Mean nearest-neighbour distance and density of crystals of space group Pc

SevenNet calculations with SevenNet-l3i5 gave the mean nearest-neighbour distance and density of the 6 crystals of space group Pc in the table.

```
crystal    mean nearest-neighbour distance (Å)  density (g/cm³)
HfSiO4                                  1.7824              7.5
Li2AlGaO4                               1.8479              3.3
Os2P2NCl                                2.0367              9.4
ZrWO4                                   2.0871              7.8
TaNbP2                                  2.5377              8.7
AlGa3Sb4                                2.6759              5.1
```

No consistent trend links mean nearest-neighbour distance and density in these data.